### Effective electron mass and band gap of crystals of space group Fm-3m

CP2K calculations with PBE give the effective electron mass and band gap of the 7 crystals of space group Fm-3m listed here. Structures were relaxed beforehand with PBEsol. The column of mean atomic mass follows directly from each formula.

| crystal | electron mass (mₑ) | mean atomic mass (u) | band gap (eV) |
|---|---|---|---|
| Ca6ZrO8 | 0.686 | 30.6 | 4.009 |
| Sr2TiMnO6 | 0.537 | 37.4 | 1.111 |
| ZrTiGe2O6 | 0.279 | 38.0 | 1.697 |
| Li2TaNbO6 | 0.411 | 38.4 | 2.060 |
| Na2ScAuF6 | 0.627 | 40.2 | 0.861 |
| La2TiCdO6 | 0.487 | 53.4 | 1.853 |
| BaSrHf2O6 | 0.455 | 67.8 | 3.695 |

The band gap appears unrelated to the mean atomic mass within this set. Averaged over the 3 crystals that contain titanium, the band gap is 1.554 eV. The remaining crystals average 2.656 eV.